For 9 crystals that contain strontium, the table gives volume per atom and density. Everything in it was computed with PBE in VASP. The values for mean atomic mass follow from the formula alone and weren't calculated.

```
crystal     structure  mean atomic mass (u)  volume per atom (Å³)  density (g/cm³)
Sr2BiH         P4/mmm                 96.31                 31.90             5.01
Cs2SrZnBr6       I4/m                 89.82                 36.51             4.08
Sr2HfO4          Pbam                 59.68                 15.15             6.54
Sr5Zr3Si8          C2                 58.53                 23.82             4.08
BaSrGe2S6       P-6m2                 56.26                 23.57             3.96
SrZnSn2O6      P4/mmm                 48.64                 13.48             5.99
Sr2NbSnO6      P4/mmm                 48.29                 13.95             5.75
BaSrTiRuO6     P4/mmm                 46.99                 12.71             6.14
Sr2MnO4        I4/mmm                 42.02                 13.19             5.29
```

The density and the volume per atom tend to move in opposite directions here. Where the density is higher, the volume per atom is usually smaller. Sr2HfO4 and Sr2MnO4 go against it. The density of Sr2HfO4 is higher than that of Sr2MnO4 (6.54 g/cm³ and 5.29 g/cm³), but the volume per atom of Sr2HfO4 is larger: 15.15 Å³ compared with 13.19 Å³. Why is Sr2HfO4 denser when its volume per atom is larger? Its atoms are heavier on average, 59.68 u versus 42.02 u for Sr2MnO4, and with density being mean atomic mass divided by volume per atom, that's the whole story. Likewise for Sr2BiH and BaSrGe2S6, the density is higher for Sr2BiH (5.01 g/cm³, compared with 3.96 g/cm³ for BaSrGe2S6), and still the volume per atom of Sr2BiH is larger (31.90 Å³, compared with 23.57 Å³). Even though its atoms take up more room, Sr2BiH comes out denser than BaSrGe2S6. The reason is the mean atomic mass, 96.31 u for Sr2BiH versus 56.26 u for BaSrGe2S6. Since density is that mass divided by the volume per atom, the heavier atoms more than make up for the extra volume. Taking the 5 crystals that contain oxygen as one group, their mean density is 5.94 g/cm³, while the other crystals average 4.28 g/cm³.